### Density, Poisson's ratio and Debye temperature of crystals of space group Pm

Using SevenNet with SevenNet-0, we obtained the density, Poisson's ratio and Debye temperature of 7 crystals of space group Pm, listed in the table below.

```
crystal,density (g/cm³),Poisson's ratio,elastic Debye temperature (K)
Mn3CoB4,6.824,0.341,549
NiRuSiGe,7.869,0.392,312
NiPd2PtSi4,8.284,0.396,274
Ni3PtSi2Ge2,8.668,0.398,270
NiAg2Sn,9.314,0.437,136
Ni2Pt2Si3Ge,9.765,0.397,260
Pt2Ru2Si3Ge,10.486,0.370,246
```

No crystal in the table exceeds the Debye temperature of Mn3CoB4, and none falls below that of NiAg2Sn. As the Debye temperature grows, the density tends to fall, though not in every case. Ni2Pt2Si3Ge and NiAg2Sn go against this tendency. Ni2Pt2Si3Ge has the higher Debye temperature (260 K against 136 K), yet its density, 9.765 g/cm³, is higher than that of NiAg2Sn, 9.314 g/cm³.